Computed band gap and effective hole mass for crystals that contain selenium

For 6 crystals that contain selenium, the band gap and effective hole mass were calculated with PBEsol using CP2K, and the results are given in the table. The crystal structures had previously been relaxed with r2SCAN+D3(BJ).

```
crystal    structure  band gap (eV)  hole mass (mₑ)
W4Se5O3           Cm          0.599           0.740
W4Se5S3           Cm          0.915           0.803
W4Te3Se5          Cm          0.839           1.044
Se2C            Pnma          1.946           1.103
AlPSe4          I222          1.193           1.281
PH2SeC8F3        P-1          1.348           2.333
```

The largest effective hole mass in the table is found for PH2SeC8F3 (2.333 mₑ), and the smallest effective hole mass for W4Se5O3 (0.740 mₑ). In most cases, the band gap is larger where the effective hole mass is larger.

Counter to the trend, W4Te3Se5 shows a band gap of 0.839 eV, which is smaller than the 0.915 eV found for W4Se5S3, even though W4Te3Se5 has the larger effective hole mass (1.044 mₑ against 0.803 mₑ). Averaged over the 3 crystals that contain tungsten, the effective hole mass is 0.862 mₑ. For the other crystals, the average is 1.572 mₑ.